## Crystals of space group R-3m compared by elastic constant C11 and mean nearest-neighbour distance

For 9 crystals of space group R-3m, elastic constant C11 and mean nearest-neighbour distance were computed using SevenNet-0 in SevenNet, and the results are collected below.

| crystal | C11 (GPa) | mean nearest-neighbour distance (Å) |
|---|---|---|
| HfSnS4 | 105 | 2.68 |
| TaVCN | 320 | 2.14 |
| Y2ScAlN4 | 296 | 2.28 |
| NaAg4P2 | 96 | 2.67 |
| Hg2SeS | 69 | 2.84 |
| CuSbF4 | 127 | 2.28 |
| TiTaW2Mo4 | 307 | 2.72 |
| Nb2GeC | 254 | 2.35 |
| Sn2TeSe | 60 | 3.08 |

At 320 GPa, the elastic constant C11 of TaVCN is the highest in the set, while Sn2TeSe sits at the bottom with 60 GPa. Crystals with a higher elastic constant C11 mostly have a smaller mean nearest-neighbour distance, though not in every case. Compare TiTaW2Mo4 with CuSbF4. The elastic constant C11 of TiTaW2Mo4 is 307 GPa, that of CuSbF4 127 GPa, and yet the mean nearest-neighbour distance of TiTaW2Mo4 (2.72 Å) is larger than that of CuSbF4 (2.28 Å).